The table lists 17 films that contain aluminium. For each one it gives the surface energy and mean nearest-neighbour distance. All values were calculated with SevenNet-0 in SevenNet.

| crystal | crystal structure | film | surface energy (J/m²) | mean nearest-neighbour distance (Å) |
|---|---|---|---|---|
| ThAlRh(10-10) | P-62m | 18.4 Å | 1.059 | 2.7512 |
| Zn2Al5(100) | C2/m | 4.7 Å | 0.724 | 2.6903 |
| AlGa2Sb2As(100) | I-4m2 | 5.3 Å | 0.050 | 2.6848 |
| Al3Ag(010) | C2/m | 5.9 Å | 0.651 | 2.6564 |
| Al5Ni(100) | Cmmm | 5.9 Å | 0.567 | 2.6015 |
| Al3NiPtRh(110) | P4mm | 8.3 Å | 1.157 | 2.4968 |
| Al2NiRu(110) | P4/mmm | 4.2 Å | 1.733 | 2.4568 |
| Al4Co3Ru(110) | P4/mmm | 6.1 Å | 2.239 | 2.4440 |
| Al4NiIr2Ru(10-10) | R-3m | 4.8 Å | 2.073 | 2.4266 |
| Al6SbAs2P3(100) | C2 | 6.0 Å | 0.725 | 2.3803 |
| AlGaBSb3(11-20) | P3m1 | 6.2 Å | 0.218 | 2.3765 |
| AlGaAsP(010) | Cm | 5.9 Å | 0.688 | 2.3732 |
| Nb2AlC(10-10) | P6_3/mmc | 13.5 Å | 2.652 | 2.3303 |
| Al2TeC(11-20) | R3m | 9.2 Å | 0.376 | 2.0819 |
| AlBiO3(11-20) | R3c | 10.8 Å | 1.019 | 1.9393 |
| YAlGaN3(100) | P2_1 | 10.2 Å | 1.427 | 1.9370 |
| NbAlO4(100) | C2/m | 17.4 Å | 1.313 | 1.8805 |

The surface energy ranges from 0.050 J/m² for AlGa2Sb2As(100) up to 2.652 J/m² for Nb2AlC(10-10). In this set, the mean nearest-neighbour distance does not track the surface energy. The two seem unrelated. The 3 crystals that contain ruthenium have a mean surface energy of 2.015 J/m². The others average 0.902 J/m².